The table below gives the band gap, longitudinal speed of sound and lattice parameter c of 7 crystals of space group Cm that contain antimony, all calculated with LDA in CP2K 2026.2.

```
crystal      band gap (eV)  longitudinal speed of sound (km/s)   c (Å)
Ga3InSb3As           0.000                                 4.1  7.4272
AlIn3SbAsP2          0.239                                 4.6  5.9482
Sb4TeSe5             0.449                                 3.6  7.0162
Al2GaInSb4           0.469                                 4.3  7.5632
Al2InSb2As           0.650                                 4.5  6.0565
Al2GaSb2As           0.799                                 4.8  5.9235
Al4SbAs3             1.087                                 5.5  7.0410
```

On the whole, the band gap is larger where the longitudinal speed of sound is higher. AlIn3SbAsP2 and Al2GaInSb4 go against this. The longitudinal speed of sound of AlIn3SbAsP2 is higher (4.6 km/s against 4.3 km/s), but its band gap is smaller (0.239 eV against 0.469 eV). The longitudinal speed of sound is highest for Al4SbAs3 (5.5 km/s) and lowest for Sb4TeSe5 (3.6 km/s).